### Crystals that contain copper: volume per atom, formation energy and density

For 9 crystals that contain copper, the volume per atom, formation energy and density were calculated with PBEsol in VASP and are given in the table. Values of the mean atomic mass derive from the formula rather than from the calculations.

```json
[
  {"crystal": "BeCuO2", "structure": "I-42d", "mean atomic mass (u)": 26, "volume per atom (Å³)": 8.71, "formation energy (eV/atom)": -1.593, "density (g/cm³)": 5.0},
  {"crystal": "Mg2Cu", "structure": "P6_222", "mean atomic mass (u)": 37, "volume per atom (Å³)": 17.64, "formation energy (eV/atom)": -0.095, "density (g/cm³)": 3.5},
  {"crystal": "ZnBe2Cu3", "structure": "P-3m1", "mean atomic mass (u)": 46, "volume per atom (Å³)": 10.54, "formation energy (eV/atom)": -0.069, "density (g/cm³)": 7.2},
  {"crystal": "Al2CuRu", "structure": "Cmmm", "mean atomic mass (u)": 55, "volume per atom (Å³)": 13.04, "formation energy (eV/atom)": -0.513, "density (g/cm³)": 7.0},
  {"crystal": "Ti2Cu3", "structure": "P4/nmm", "mean atomic mass (u)": 57, "volume per atom (Å³)": 13.32, "formation energy (eV/atom)": -0.126, "density (g/cm³)": 7.1},
  {"crystal": "NaLaCu10", "structure": "P6/mmm", "mean atomic mass (u)": 66, "volume per atom (Å³)": 14.61, "formation energy (eV/atom)": -0.013, "density (g/cm³)": 7.6},
  {"crystal": "Cu3Ag2Pt", "structure": "Cm", "mean atomic mass (u)": 100, "volume per atom (Å³)": 13.88, "formation energy (eV/atom)": 0.044, "density (g/cm³)": 12.0},
  {"crystal": "In3CuSn", "structure": "Cm", "mean atomic mass (u)": 105, "volume per atom (Å³)": 22.74, "formation energy (eV/atom)": 0.061, "density (g/cm³)": 7.7},
  {"crystal": "CoCuW8Si2", "structure": "P422", "mean atomic mass (u)": 137, "volume per atom (Å³)": 14.16, "formation energy (eV/atom)": -0.048, "density (g/cm³)": 16.1}
]
```

The formation energy mostly increases along with the density. An exception is Al2CuRu: its density is higher than that of Mg2Cu (7.0 g/cm³ against 3.5 g/cm³), yet its formation energy is lower (-0.513 eV/atom against -0.095 eV/atom).